**Mean nearest-neighbour distance and work function of films that contain nitrogen, calculated values**

I computed the mean nearest-neighbour distance and work function for 11 films that contain nitrogen with PBE, using VASP 6.6.1, and collect the results in the following table.

| crystal | crystal structure | film | mean nearest-neighbour distance (Å) | work function (eV) |
|---|---|---|---|---|
| In3P2N(10-10) | – | 10 Å, N at the surface | 2.5930 | 4.591 |
| HfN(001) | rock salt | 4.5 Å | 2.2413 | 2.823 |
| In5As3N2(001) | – | 14 Å, N at the surface | 2.5402 | 4.494 |
| W3P2N(100) | – | 9 Å, N at the surface | 2.2304 | 4.722 |
| Ta3W2N5(10-10) | – | 8 Å, W at the surface | 2.0764 | 4.495 |
| ScN(001) | rock salt | 18.1 Å | 2.2264 | 3.574 |
| Mo2N(11-20) | R-3m | 5.8 Å | 2.0135 | 4.047 |
| Ga3AsN2(100) | I-4m2 | 5.3 Å | 2.0335 | 4.167 |
| GdN(001) | rock salt | 19.9 Å | 2.4277 | 2.793 |
| Ti2SiN(110) | – | 7 Å, N at the surface | 2.1666 | 3.406 |
| ZrTi4N5(001) | Immm | 7.6 Å | 2.0296 | 3.014 |

Knowing the work function of a crystal in this table tells me little about its mean nearest-neighbour distance.